# Table of change in volume per atom and substitution energy for point defects in crystals that contain selenium

Listed here are 10 point defects in crystals that contain selenium with their change in volume per atom and substitution energy. The values come from calculations with rVV10, run in the unnamed plane-wave code.

| crystal | crystal structure | defect | change in volume (%) | substitution energy (eV) |
|---|---|---|---|---|
| Zr3TiTe7Se | P3m1 | I-doped, cell of 36 atoms | 0.749 | -0.60 |
| HfPtTe2Se2 | P3m1 | Sb-doped, cell of 24 atoms | -0.966 | 0.28 |
| Bi3SbTe5Se | Cm | Ge-doped, cell of 40 atoms | -0.835 | 0.36 |
| SnSe2 | CdI2 type | Na-doped, cell of 27 atoms | -1.806 | 0.53 |
| GeSe | Pnma | Cu-doped, cell of 32 atoms | -0.302 | 0.85 |
| TiMo3Te2Se6 | Imm2 | P-doped, cell of 24 atoms | -0.072 | 0.97 |
| Mo2TeSeS2 | P3m1 | N-doped, cell of 36 atoms | -1.047 | 1.14 |
| Mo2Te3Se | P3m1 | Bi-doped, cell of 36 atoms | -0.079 | 1.26 |
| Sc2GeTe2Se2 | R3m | P-doped, cell of 28 atoms | -1.026 | 1.41 |
| MoSe2 | P6_3/mmc | Ni-doped, cell of 24 atoms | 0.254 | 3.13 |

Across these crystals, changes in volume per atom and substitution energies vary without evident connection. Among the 4 crystals that contain molybdenum, the substitution energy averages 1.62 eV. The remaining crystals average 0.47 eV. Of the crystals listed, Ni-doped MoSe2 has the highest substitution energy, 3.13 eV, and I-doped Zr3TiTe7Se the lowest, -0.60 eV.

Neutral defects are assumed throughout, with energies for atoms exchanged with the pure elements.